## Data for crystals of the WC type: calculated volume per atom, maximum zone-centre phonon frequency without LO shift and lattice parameter c

Listed here are 11 crystals of the WC type with their volume per atom, maximum zone-centre phonon frequency without LO shift and lattice parameter c. These are calculated values, obtained with r2SCAN in the unnamed code, not measurements.

| crystal | volume per atom (Å³) | max. phonon at Γ, no LO shift (cm⁻¹) | c (Å) |
|---|---|---|---|
| InHg | 25.9 | 105 | 4.81 |
| VN | 8.5 | 601 | 2.63 |
| AlAg | 16.4 | 260 | 4.42 |
| InCd | 24.4 | 104 | 5.45 |
| ZnPt | 14.5 | 235 | 4.07 |
| TiSe | 17.1 | 286 | 3.38 |
| TiC | 10.8 | 423 | 2.69 |
| LiPd | 13.7 | 396 | 4.13 |
| VSe | 15.4 | 302 | 3.25 |
| CuRu | 12.8 | 256 | 4.33 |
| HfSe | 19.3 | 215 | 3.61 |

Broadly, the volume per atom moves against the maximum zone-centre phonon frequency without LO shift: a higher maximum zone-centre phonon frequency without LO shift mostly goes with a smaller volume per atom. One exception is TiSe. Its maximum zone-centre phonon frequency without LO shift is higher than that of ZnPt (286 cm⁻¹ against 235 cm⁻¹), yet its volume per atom is larger (17.1 Å³ against 14.5 Å³). Among these crystals the volume per atom is largest for InHg and smallest for VN, with values of 25.9 Å³ and 8.5 Å³.